This section reports the minimum direct gaps of 9 crystals that contain silicon. The values were calculated with ABINIT 10.8.3, using LDA. Prior to these calculations, the structures had been relaxed using PBEsol. Unlike the other columns, the mean atomic mass is obtained directly from the composition.

```
crystal,structure,mean atomic mass (u),minimum direct gap (eV)
RuSi,P2_13,64.58,0.31
Hf2Si3C5,P3m1,50.13,1.28
Si3GeO8,Pmmm,23.74,3.88
Si3N4,I-43d,20.04,4.14
Sc2HfSiO7,Cm,37.13,4.63
Si2N2O,Cmc2_1,20.04,4.88
NaAlSi2O6,C2/c,20.21,5.25
SiO2,P6_422,20.03,5.60
Si3CO8,C2,18.69,5.78
```

The minimum direct gaps range from 0.31 eV for RuSi to 5.78 eV for Si3CO8. When the crystals are compared in pairs, the one with the larger minimum direct gap usually has the lower mean atomic mass. This does not hold for NaAlSi2O6 compared with Si3N4. With a larger minimum direct gap, 5.25 eV versus 4.14 eV, NaAlSi2O6 nonetheless has a higher mean atomic mass, 20.21 u versus 20.04 u. A mean minimum direct gap of 5.00 eV is obtained for the 6 crystals that contain oxygen, compared with 1.91 eV for the others.